Crystals of space group Pc that contain oxygen: net spin moments per atom

The table lists the net spin moments per atom of 13 crystals of space group Pc that contain oxygen, calculated with r2SCAN in VASP. All structures were relaxed with PBE+U before these calculations. The mean atomic mass is not a result of the calculations but follows from the formula.

<table>
<tr><th>crystal</th><th>mean atomic mass (u)</th><th>net moment per atom (μB)</th></tr>
<tr><td>MnAg2SnO4</td><td>56.67</td><td>0.000</td></tr>
<tr><td>NaCoGe3O8</td><td>32.91</td><td>0.308</td></tr>
<tr><td>CaFeReO6</td><td>42.01</td><td>0.000</td></tr>
<tr><td>Rb6TiVO7</td><td>48.24</td><td>0.067</td></tr>
<tr><td>Mn2AsPO8</td><td>28.65</td><td>0.667</td></tr>
<tr><td>MnAlW2O8</td><td>48.13</td><td>0.000</td></tr>
<tr><td>K2NiGeO4</td><td>34.19</td><td>0.250</td></tr>
<tr><td>VMoSb2O8</td><td>43.20</td><td>0.250</td></tr>
<tr><td>VAl3O6</td><td>22.79</td><td>0.200</td></tr>
<tr><td>FeAg2GeO4</td><td>51.03</td><td>0.526</td></tr>
<tr><td>Na2NiGeO4</td><td>30.16</td><td>0.250</td></tr>
<tr><td>CoAu2SiO4</td><td>68.12</td><td>0.375</td></tr>
<tr><td>Tl2CoSiO4</td><td>69.97</td><td>0.375</td></tr>
</table>

Sorting by the net spin moment per atom leaves the mean atomic mass without any clear pattern.

Such calculations leave open whether all these crystals can be made, and several of them exist only as calculated structures.